**Table of band gap, electron affinity and ionisation energy for films that contain zirconium**

The table below lists the band gap, electron affinity and ionisation energy of 6 films that contain zirconium. All values were calculated with PBEsol in SIESTA. Structural relaxation was done beforehand with r2SCAN.

```
crystal         crystal structure    film  band gap (eV)  electron affinity (eV)  ionisation energy (eV)
BaZrS3(100)                  Pnma   3.5 Å            0.6                    4.01                    4.63
ZrHfSe4(010)               P2_1/m   7.9 Å            0.8                    4.34                    5.18
ZrSeO(100)                 P4/nmm   5.5 Å            0.8                    4.03                    4.88
ZrSiGe2O8(010)               Cmmm   9.6 Å            1.7                    5.07                    6.78
ZrHfO4(010)                    Pc  15.1 Å            3.5                    3.40                    6.88
ZrSiO4(110)              I4_1/amd   4.7 Å            3.8                    3.94                    7.71
```

The band gap and the ionisation energy tend to go together in this table: a larger band gap usually comes with a higher ionisation energy. Looking at the ionisation energy column, the largest value is 7.71 eV for ZrSiO4(110) and the smallest is 4.63 eV for BaZrS3(100).